The table lists 8 oxygen-doped crystals with their substitution energy and change in volume per atom. We calculate all values with SevenNet-0 in SevenNet 0.13.0.

```
crystal  crystal structure                                                              defect  substitution energy (eV)  change in volume (%)
MgF2              P4_2/mnm  O-doped, +1.5% biaxial strain in the (001) plane, cell of 24 atoms                       4.0                 0.551
LiHF2                 R-3m                                           O-doped, cell of 32 atoms                       2.7                 0.158
HfTi2N3              P-3m1                                           O-doped, cell of 24 atoms                      -1.4                -0.053
Hf5C2N3               R-3m                                           O-doped, cell of 30 atoms                      -1.5                 0.229
Hf2CN                 R-3m                                           O-doped, cell of 28 atoms                      -2.8                -0.342
Y2Sc3N5               C2/m                                           O-doped, cell of 30 atoms                      -3.0                -0.216
MgSnN2                 R3m                                           O-doped, cell of 28 atoms                      -4.0                -0.377
HfTiC2              P4/mmm                                           O-doped, cell of 32 atoms                      -4.4                -0.449
```

The substitution energy ranges from -4.4 eV for O-doped HfTiC2 to 4.0 eV for O-doped MgF2. The substitution energy and the change in volume per atom tend to rise together. A higher substitution energy usually goes with a larger change in volume per atom. An exception is O-doped LiHF2 against O-doped Hf5C2N3. Its substitution energy is higher (2.7 eV against -1.5 eV), yet its change in volume per atom is smaller (0.158 % against 0.229 %). Group the crystals. Those that contain nitrogen (5 of them) average -2.5 eV in substitution energy. The remaining ones average 0.8 eV.

The defects are neutral. Their energies are for atoms exchanged with the pure elements.